### Point defects in crystals that contain zirconium and their change in volume per atom and maximum atomic spin moment

In this section I turn to 8 point defects in crystals that contain zirconium. Their change in volume per atom and maximum atomic spin moment, as listed below, come from calculations with PBEsol that I carried out in Quantum ESPRESSO.

\begin{tabular}{lrrrr}
\hline
crystal & crystal structure & defect & change in volume (\%) & max. spin moment of an atom (μB) \\
\hline
Li2ZrTeO6 & R3 & Nb-doped, cell of 40 atoms & 0.4 & 0.1 \\
ZrHfTi2O8 & Pm & P-doped, cell of 24 atoms & -2.0 & 0.4 \\
Zr3HfO8 & Amm2 & Nb-doped, cell of 24 atoms & -0.8 & 0.4 \\
ZrSO & P2\_13 & N-doped, cell of 24 atoms & -1.3 & 0.5 \\
ZrHfO4 & I4\_1/a & 6.25\% N & 1.9 & 0.6 \\
ZrO2 & P2\_1/c & 25\% Ru & -2.0 & 1.0 \\
ZrFe2 & cubic Laves & Co-doped, cell of 24 atoms & -0.3 & 1.8 \\
ZrTiPt6 & P6\_3/mmc & Mn-doped, cell of 32 atoms & -0.1 & 3.8 \\
\hline
\end{tabular}

I can see no clear relation between change in volume per atom and maximum atomic spin moment in this table.